Table of Debye temperature and Young's modulus for crystals that contain oxygen

I calculated the Debye temperature and Young's modulus of 18 crystals that contain oxygen with SevenNet-l3i5+D3(BJ) in SevenNet, and the table below lists the results. The column with mean atomic mass is taken from the formula, not from any calculation.

| crystal | structure | elastic Debye temperature (K) | mean atomic mass (u) | Young's modulus (GPa) |
|---|---|---|---|---|
| Li2TaNbO6 | R-3 | 559 | 38.37 | 207.2 |
| ScZnTlO4 | R3m | 350 | 54.10 | 112.2 |
| MgTi2NiO6 | R3 | 622 | 27.47 | 192.1 |
| MgZnGe2O6 | Pmc2_1 | 662 | 33.09 | 265.3 |
| Mg3Ti2ZnSi2O12 | P1 | 568 | 24.11 | 134.8 |
| Ge2SnO6 | C2 | 248 | 40.00 | 39.1 |
| SiCO4 | C222_1 | 683 | 17.35 | 125.3 |
| HfSiO4 | P2 | 225 | 45.10 | 36.3 |
| AlGaIn2O6 | P-3m1 | 525 | 42.23 | 202.7 |
| ZrHfSn2O8 | C222 | 350 | 52.93 | 109.2 |
| ZnO | zinc blende | 378 | 40.69 | 102.5 |
| Ba2ZrPbO6 | I4/m | 344 | 66.91 | 126.8 |
| YSc2AlO6 | P-6m2 | 523 | 30.18 | 143.1 |
| Rb2TaNbO6 | I4mm | 308 | 54.08 | 77.6 |
| ZnCdC2O6 | R32 | 436 | 29.78 | 102.4 |
| Mg3CdO4 | P-43m | 420 | 31.17 | 94.0 |
| SrO | rock salt | 433 | 51.81 | 141.1 |
| Ca4Hf3SnO12 | P-1 | 519 | 50.32 | 223.1 |

I see the Young's modulus and the Debye temperature rising together in most cases: a crystal with a higher Young's modulus usually has a higher Debye temperature. Compare Ca4Hf3SnO12 with SiCO4: the first has the higher Young's modulus (223.1 GPa against 125.3 GPa) and still the lower Debye temperature (519 K against 683 K).

Another case that does not fit is Ba2ZrPbO6 compared with ZnCdC2O6. The Young's modulus of Ba2ZrPbO6 is higher (126.8 GPa for Ba2ZrPbO6, 102.4 GPa for ZnCdC2O6), while its Debye temperature is lower (344 K for Ba2ZrPbO6, 436 K for ZnCdC2O6). SiCO4 and Ba2ZrPbO6 have nearly the same Young's modulus (125.3 GPa and 126.8 GPa), but clearly different values of Debye temperature: 683 K and 344 K. The highest Young's modulus here belongs to MgZnGe2O6, at 265.3 GPa. At the other end is HfSiO4, with 36.3 GPa.